# Crystals that contain boron: formation energy, Poisson's ratio and estimated Vickers hardness

Calculated values of the formation energy, Poisson's ratio and estimated Vickers hardness follow for 6 crystals that contain boron. The method is PBE, and the program is the unnamed code.

| crystal | formation energy (eV/atom) | Poisson's ratio | estimated Vickers hardness (GPa) |
|---|---|---|---|
| InBAsP (P-4m2) | 0.117 | 0.29 | 6 |
| InBSbP (R3m) | 0.114 | 0.23 | 7 |
| Al2GaB3P6 (Cm) | -0.207 | 0.21 | 11 |
| AlGa2B3P6 (Cm) | -0.182 | 0.21 | 11 |
| GaBP2 (P3m1) | -0.145 | 0.20 | 12 |
| B6P5N (P31m) | -0.371 | 0.13 | 26 |

Highest value of formation energy: InBAsP, 0.117 eV/atom. Lowest value: B6P5N, -0.371 eV/atom. A higher formation energy generally goes with a higher Poisson's ratio. An exception: GaBP2, with a higher formation energy than Al2GaB3P6 (-0.145 eV/atom against -0.207 eV/atom), has a Poisson's ratio of 0.20, which is lower than the 0.21 of Al2GaB3P6.